What follows is a table of volume per atom, shear modulus and formation energy for 11 crystals that contain silicon, computed with MACE-MPA-0 in MACE 0.3.16.

| crystal | volume per atom (Å³) | shear modulus (GPa) | formation energy (eV/atom) |
|---|---|---|---|
| Si2SnCO8 (C2) | 12.641 | 30 | -2.04 |
| Ni2Pt4Si3 (Amm2) | 13.950 | 36 | -0.57 |
| Si4Ge3CO16 (C2) | 14.190 | 37 | -2.25 |
| SiSnN2O (Cc) | 15.387 | 44 | -1.00 |
| Co4CuSi7 (P-43m) | 12.980 | 45 | -0.38 |
| Ti5Ni3Si8 (Pm) | 13.684 | 60 | -0.57 |
| Co2Ni2SiGe3 (P1) | 13.107 | 68 | -0.34 |
| CoPt3Si4 (I4mm) | 13.749 | 73 | -0.54 |
| HfTiSi3Ge (C2) | 15.614 | 92 | -0.45 |
| ZrTa2NbSi8 (Amm2) | 15.209 | 99 | -0.44 |
| W2MoSi6 (Fmmm) | 13.525 | 192 | -0.41 |

In general, a higher formation energy comes with a higher shear modulus in this table. An exception shows up with Co4CuSi7, whose formation energy of -0.38 eV/atom is higher than that of CoPt3Si4 (-0.54 eV/atom). Its shear modulus, 45 GPa, is nonetheless lower than the 73 GPa of CoPt3Si4.

As with any calculation of this kind, it is not clear from these results whether all of these crystals can be made. Some have never been made.